**Calculated density, volume per atom and formation energy of crystals that contain tungsten**

For 16 crystals that contain tungsten, the density, volume per atom and formation energy were calculated with PBE in CP2K, and the results are collected in the table.

| crystal | density (g/cm³) | volume per atom (Å³) | formation energy (eV/atom) |
|---|---|---|---|
| Li4WO4 (I4/m) | 4.79 | 10.60 | -1.957 |
| Sr2MgWO6 (Fm-3m) | 6.20 | 12.85 | -2.781 |
| TiRu2WO8 (P2/m) | 7.10 | 10.94 | -1.734 |
| NaWO3 (cubic perovskite) | 7.17 | 11.81 | -2.185 |
| ZnCdW2O8 (P2) | 7.57 | 12.32 | -1.921 |
| ZrWSi2Ge2 (C2) | 8.16 | 16.15 | -0.213 |
| NbWSi3Ge (Amm2) | 8.17 | 14.70 | -0.294 |
| Ti2V2WMo (C2/m) | 8.23 | 16.05 | -0.002 |
| ZrTi2WN4 (P-3m1) | 8.35 | 10.61 | -1.156 |
| TiWSiC (R3m) | 8.61 | 13.10 | -0.365 |
| Al2NiW (Heusler) | 8.85 | 13.91 | 0.008 |
| HfWO4 (Cmmm) | 9.82 | 12.01 | -2.557 |
| AlW2N3 (P-6m2) | 12.09 | 10.00 | -0.407 |
| W2SiC (R-3m) | 13.14 | 12.89 | 0.091 |
| Ta3W3B2P2 (Amm2) | 14.58 | 13.42 | -0.400 |
| TaW (Cmmm) | 17.92 | 16.91 | -0.057 |

Crystals with a larger volume per atom tend to have a higher formation energy as well. The trend does not hold everywhere. Compared with AlW2N3, Sr2MgWO6 has a larger volume per atom (12.85 Å³ against 10.00 Å³), but its formation energy is lower (-2.781 eV/atom against -0.407 eV/atom). The volume per atom does not settle the formation energy, as Sr2MgWO6 and TiWSiC show. Their volume per atom is close (12.85 Å³ against 13.10 Å³), while their formation energy is -2.781 eV/atom against -0.365 eV/atom.